**Calculated maximum shift of a host atom and outward shift of the neighbours of point defects in crystals that contain scandium**

Calculations with MACE-MPA-0+D3(BJ) in MACE 0.3.16 give the maximum shift of a host atom and outward shift of the neighbours listed below for 15 point defects in crystals that contain scandium.

```
crystal      crystal structure                                                                                            defect  max. shift of a host atom (Å)  mean outward shift of neighbours (Å)
Cs3ScV2O8                P-3m1                                                       Cs vacancy (12-fold site), cell of 27 atoms                            0.3                                 0.134
ScAl2GaN4                   Pm  N vacancy (next to 1 Al, 1 Ga and 2 Sc), +3% biaxial strain in the (010) plane, cell of 31 atoms                            0.3                                -0.101
ScSb3Te2Se4                R3m                                                        Sb vacancy (site 2 of 3), cell of 29 atoms                            0.3                                -0.167
Sc3AlIn2N6                P4mm                                                        Sc vacancy (site 2 of 3), cell of 47 atoms                            0.2                                 0.154
ScInO3                     R32                                                                      Sc vacancy, cell of 39 atoms                            0.2                                 0.191
Ba2ScTaO6               P4/mmm                                                        O vacancy (next to 2 Sc), cell of 29 atoms                            0.2                                 0.126
ScAlIn2O6                P-6m2                                                        O vacancy (next to 3 Al), cell of 39 atoms                            0.2                                 0.196
ScAlInN3                 P-3m1                                                                      Sc vacancy, cell of 47 atoms                            0.2                                 0.097
Sc4InN5                   I4/m                                                                      Sc vacancy, cell of 29 atoms                            0.2                                 0.138
ScAlO3                     R3c                                                               Sc-on-Al antisite, cell of 40 atoms                            0.1                                 0.119
ScSb3Te4Se2                R3m                                                        Te vacancy (site 3 of 4), cell of 29 atoms                            0.1                                -0.099
Sc2TeSe2                   R3m                Se vacancy (6-fold site), −1% biaxial strain in the (0001) plane, cell of 34 atoms                            0.1                                 0.093
ScInN2                  Pmn2_1                                                               In-on-Sc antisite, cell of 32 atoms                            0.1                                 0.078
Sc3InN4                   R-3m                                                                      In vacancy, cell of 31 atoms                            0.1                                 0.098
YScAlInN4                 P2/m                                                                Y-on-Sc antisite, cell of 32 atoms                            0.1                                 0.074
```

Knowing the outward shift of the neighbours of a crystal in this table gives no clear indication of its maximum shift of a host atom. The largest outward shift of the neighbours in the table belongs to the O vacancy in ScAlIn2O6, at 0.196 Å, and the smallest to the Sb vacancy in ScSb3Te2Se4, at -0.167 Å.

Averaged over the 3 crystals that contain selenium, the outward shift of the neighbours is -0.058 Å. For the remaining crystals the mean is 0.109 Å. For the Sc vacancy in ScAlInN3 and the In vacancy in Sc3InN4, the outward shift of the neighbours is nearly equal (0.097 Å and 0.098 Å), while the maximum shift of a host atom differs markedly (0.2 Å and 0.1 Å).